Table of change in volume per atom, distance to the site's neighbours and density of states near the Fermi level for point defects in crystals that contain tungsten

Below are PBE values of change in volume per atom, distance to the site's neighbours and density of states near the Fermi level for 10 point defects in crystals that contain tungsten, all calculated with CP2K 2026.2.

```
crystal	crystal structure	defect	change in volume (%)	mean distance to neighbours (Å)	DOS within 0.4 eV of the Fermi level (states/eV per atom)
NbV2WSi8	Pmmm	Ti-doped, cell of 24 atoms	1.32	2.636	0.345
WMoN	I4_1md	25% B	1.64	2.143	0.495
RbWN2F	P4/mmm	25% C	2.61	2.091	0.323
WGe2	I4/mmm	11.1% Ta	0.68	2.759	0.308
TaWMo2	P2/m	12.5% Zr	0.56	2.808	0.483
Re2WO9	P4/mmm	5.56% N	0.69	1.862	0.170
WO2	rutile	12.5% N	1.14	1.940	0.343
WSiGe	Cm	11.1% Bi	3.33	2.820	0.251
TaWN2	P-6m2	25% O	14.83	2.442	0.307
Hf3Al2WC2	P3m1	25% Si	4.66	2.610	0.397
```

Knowing the distance to the site's neighbours of a crystal here says little about its density of states near the Fermi level. TaWMo2 with 12.5% Zr and WSiGe with 11.1% Bi nearly match in distance to the site's neighbours (2.808 Å, 2.820 Å) but not in density of states near the Fermi level (0.483 states/eV per atom, 0.251 states/eV per atom). The largest distance to the site's neighbours in the table belongs to WSiGe with 11.1% Bi (2.820 Å), the smallest distance to the site's neighbours to Re2WO9 with 5.56% N (1.862 Å).